Here we look at 15 films that contain calcium. For each one, the minimum direct gap, electron affinity and ionisation energy were calculated with PBE, using CP2K. Before these calculations, the crystal structures were relaxed with a different method, PBEsol.

| crystal | crystal structure | film | minimum direct gap (eV) | electron affinity (eV) | ionisation energy (eV) |
|---|---|---|---|---|---|
| CaAl2Si2(11-20) | – | 8 Å, Ca at the surface | 0.881 | 3.619 | 4.077 |
| CaLi2GeO4(100) | I-42m | 10.3 Å | 3.602 | 3.368 | 6.970 |
| CaCuP(11-20) | P6_3/mmc | 8.0 Å | 0.784 | 2.890 | 3.674 |
| CaSc2ZrO6(010) | P2_1/c | 5.1 Å | 3.458 | 1.717 | 5.164 |
| SrCaPBr(110) | P4/mmm | 9.2 Å | 0.862 | 2.483 | 3.345 |
| CaAlInO4(11-20) | R3m | 8.5 Å | 1.960 | 2.913 | 4.873 |
| CaMgTe2(11-20) | P3m1 | 7.1 Å | 2.267 | 2.365 | 4.618 |
| SrCaAl4Si4(11-20) | – | 8 Å, Sr at the surface | 0.656 | 3.236 | 3.591 |
| SrCaO2(11-20) | P-6m2 | 8.5 Å | 1.053 | 1.233 | 2.286 |
| CaV2O6(110) | C2/m | 10.3 Å | 2.563 | 4.806 | 7.366 |
| CaC2(010) | C2/c | 8.2 Å | 2.053 | 3.286 | 5.338 |
| CaHfO2F2(11-20) | R3m | 3.7 Å | 4.366 | 1.480 | 5.798 |
| SrCa3O4(11-20) | R-3m | 6.9 Å | 2.323 | 1.163 | 3.486 |
| Ca2SnO4(010) | Pbam | 9.7 Å | 2.794 | 2.366 | 5.101 |
| Ca4SbAsO(100) | I4mm | 9.1 Å | 0.377 | 2.404 | 2.781 |

The minimum direct gap ranges from 0.377 eV for Ca4SbAsO(100) up to 4.366 eV for CaHfO2F2(11-20). There is a tendency here: the higher the ionisation energy, the larger the minimum direct gap. It does not hold for every pair. Compare SrCaAl4Si4(11-20) with SrCaO2(11-20). Although SrCaAl4Si4(11-20) has the higher ionisation energy of the two (3.591 eV and 2.286 eV), its minimum direct gap of 0.656 eV is smaller than the 1.053 eV of SrCaO2(11-20). Averaged over the 9 crystals that contain oxygen, the minimum direct gap is 2.500 eV, compared with 1.250 eV for the remaining crystals.